**A table of lattice parameter c, lattice parameter b, band gap and formation energy for crystals of space group Amm2 that contain arsenic**

Collected here are the lattice parameter c, lattice parameter b, band gap and formation energy of 9 crystals of space group Amm2 that contain arsenic, as obtained from PBE calculations in SIESTA.

| crystal | c (Å) | b (Å) | band gap (eV) | formation energy (eV/atom) |
|---|---|---|---|---|
| Ga3InSb2As2 | 12.28 | 8.69 | 0.0 | −0.203 |
| In4AsP3 | 12.09 | 8.55 | 0.2 | −0.240 |
| Al4SbAsP2 | 11.54 | 8.16 | 0.5 | −0.438 |
| Al4As3P | 11.40 | 8.06 | 1.4 | −0.530 |
| Ga4AsP3 | 11.20 | 7.92 | 1.1 | −0.397 |
| Al4AsP3 | 11.16 | 7.89 | 1.3 | −0.604 |
| Al4As3N | 10.81 | 7.71 | 0.0 | −0.480 |
| Al4AsPN2 | 10.07 | 7.11 | 0.0 | −0.739 |
| Al4AsN3 | 9.60 | 6.82 | 0.0 | −0.931 |

Of all the entries, Ga3InSb2As2 reaches the largest lattice parameter c and Al4AsN3 the smallest lattice parameter c, at 12.28 Å and 9.60 Å respectively. Sorted by lattice parameter b, the crystals stand in exactly the same order as when sorted by lattice parameter c, without exception. Averaged over the 3 crystals that contain nitrogen, the lattice parameter c is 10.16 Å. For the remaining crystals the mean is 11.61 Å.